### Crystals of space group R-3m: volume per atom and maximum zone-centre phonon frequency without LO shift

This brief covers 12 crystals of space group R-3m. The volume per atom and maximum zone-centre phonon frequency without LO shift in the table come from my r2SCAN+rVV10 calculations in the unnamed code.

| crystal | volume per atom (Å³) | max. phonon at Γ, no LO shift (cm⁻¹) |
|---|---|---|
| Sn2SeS | 25.456 | 183 |
| GaS | 21.615 | 366 |
| PbI2 | 42.589 | 114 |
| Sc2PbTe4 | 31.321 | 240 |
| Pb2SeS | 27.550 | 194 |
| CdPbTe2 | 30.755 | 117 |
| Bi2Te2S | 31.833 | 203 |
| Ba4CdHgSn2 | 36.876 | 98 |
| AgAu3O2 | 17.444 | 576 |
| Sc2SnTe4 | 30.730 | 242 |
| PbAs2Te2Se2 | 27.245 | 214 |
| C | 8.919 | 1613 |

C has the highest maximum zone-centre phonon frequency without LO shift here (1613 cm⁻¹), while Ba4CdHgSn2 has the lowest (98 cm⁻¹). I see a tendency for a higher maximum zone-centre phonon frequency without LO shift to go with a smaller volume per atom. It is not without exceptions. I note an exception in Sc2PbTe4 and Sn2SeS. The maximum zone-centre phonon frequency without LO shift is 240 cm⁻¹ for Sc2PbTe4 and 183 cm⁻¹ for Sn2SeS, and the volume per atom is 31.321 Å³ and 25.456 Å³, so the volume per atom of Sc2PbTe4 is larger. The tendency also fails for Bi2Te2S and CdPbTe2. I get 203 cm⁻¹ and 117 cm⁻¹ for the maximum zone-centre phonon frequency without LO shift, so Bi2Te2S has the higher maximum zone-centre phonon frequency without LO shift, but I get 31.833 Å³ and 30.755 Å³ for the volume per atom, so its volume per atom is larger.